Using SIESTA with LDA+U, I obtained minimum direct gaps for 10 crystals that contain oxygen. These are listed in the table. I took the crystal structures from a previous relaxation with PBEsol. I did not calculate the mean atomic mass. It is taken from the formula of each crystal.

```
crystal     structure  minimum direct gap (eV)  mean atomic mass (u)
ZrTiO4           P2/c                    3.079                  33.8
BaSrHfTiO6      F-43m                    2.715                  54.7
BaZr2PbO6        I4mm                    3.228                  62.3
TiO2             Pbcn                    3.052                  26.6
ZrTi2Pb3O9       Pmm2                    2.769                  63.5
HfTiO4           P2_1                    3.046                  48.4
Ba2TiSnO6        Pmm2                    2.223                  53.7
ZrHfO4           R-3m                    3.546                  55.6
ZrTiO4          I-4m2                    2.817                  33.8
Li2TaVO6          R-3                    1.735                  34.2
```

In this table, knowing the mean atomic mass of a crystal tells me little about its minimum direct gap.